GPAW calculations at the LDA level gave the mean nearest-neighbour distance and density of states near the Fermi level of 13 single layers shown in the table.

```
crystal     mean nearest-neighbour distance (Å)  DOS within 0.2 eV of the Fermi level (states/eV per atom)
TaO2                                     2.0495                                                      0.839
NbSeO                                    2.2277                                                      1.171
GaCuAsCl                                 2.3808                                                      0.555
GaAgSeS                                  2.4103                                                      0.636
Nb2TeS3                                  2.4834                                                      0.877
ZrVTe2Se2                                2.5735                                                      0.639
ZrPbSe2S2                                2.5762                                                      0.224
CrTe2                                    2.6243                                                      0.778
ZrNbTe2Se2                               2.6515                                                      0.527
In2GeTe2S2                               2.6661                                                      0.218
Ga2GeTe4                                 2.7360                                                      0.226
Zr2PtSnTe8                               2.7523                                                      0.395
Cd2TeSe                                  2.7531                                                      0.242
```

Crystals with a larger mean nearest-neighbour distance mostly have a lower density of states near the Fermi level. One exception is CrTe2. Its mean nearest-neighbour distance is larger than that of GaCuAsCl (2.6243 Å against 2.3808 Å), but its density of states near the Fermi level, 0.778 states/eV per atom, is higher than that of GaCuAsCl, 0.555 states/eV per atom. ZrVTe2Se2 and ZrPbSe2S2 differ little in mean nearest-neighbour distance (2.5735 Å against 2.5762 Å) but clearly in density of states near the Fermi level (0.639 states/eV per atom against 0.224 states/eV per atom).